**Computed lattice parameter a, transverse speed of sound and elastic constant C13 of crystals of space group P-31m that contain nitrogen**

The table below lists 10 crystals of space group P-31m that contain nitrogen together with their lattice parameter a, transverse speed of sound and elastic constant C13, all of which were calculated with PBEsol in the unnamed code.

```
crystal    a (Å)  transverse speed of sound (km/s)  C13 (GPa)
Mn2FeC6N6   5.90                             3.449       69.6
Nb6CN2      5.30                             3.937      189.7
Ta6CN2      5.30                             3.047      206.1
Ta2N        5.26                             3.144      216.1
W2N         5.13                             2.831      323.0
Ti2N        5.12                             4.553      132.1
Mo2N        5.10                             3.807      282.5
Ti6NO2      5.10                             4.497      129.0
V6CN2       4.89                             4.783      188.9
Cr2N        4.72                             4.741      251.7
```

On the whole, the lattice parameter a and the transverse speed of sound move in opposite directions: where the lattice parameter a is larger, the transverse speed of sound is mostly lower, with some exceptions. Mn2FeC6N6 and W2N run against this tendency. Mn2FeC6N6 has the larger lattice parameter a (5.90 Å against 5.13 Å), while its transverse speed of sound of 3.449 km/s is higher than the 2.831 km/s of W2N.